# Crystals of space group P-6m2 that contain carbon: c-axis phonon-limited resistivity at 300 K and longitudinal speed of sound

For 10 crystals of space group P-6m2 that contain carbon, the table gives the c-axis phonon-limited resistivity at 300 K and longitudinal speed of sound as calculated with PBEsol in the unnamed plane-wave code.

| crystal | c-axis phonon-limited resistivity at 300 K (μΩ cm) | longitudinal speed of sound (km/s) |
|---|---|---|
| NbMo2CN2 | 16 | 8.866 |
| W3Mo2C5 | 12 | 7.719 |
| Mo2AlC | 88 | 7.302 |
| Ti4InGeC2 | 36 | 7.047 |
| TaW2C3 | 73 | 6.715 |
| Ta2W3C5 | 103 | 6.660 |
| TiAlWC | 67 | 6.474 |
| TaAlMoC | 66 | 6.253 |
| ZrAlWC | 115 | 6.000 |
| HfAlWC | 98 | 5.451 |

In most cases, a crystal with a higher c-axis phonon-limited resistivity at 300 K has a lower longitudinal speed of sound. Against this tendency, Mo2AlC has a higher c-axis phonon-limited resistivity at 300 K than TaAlMoC (88 μΩ cm against 66 μΩ cm) and still a higher longitudinal speed of sound (7.302 km/s against 6.253 km/s). For TiAlWC 6.474 km/s, ZrAlWC 6.000 km/s, HfAlWC 5.451 km/s, where a single element moves down its group, the longitudinal speed of sound falls every time.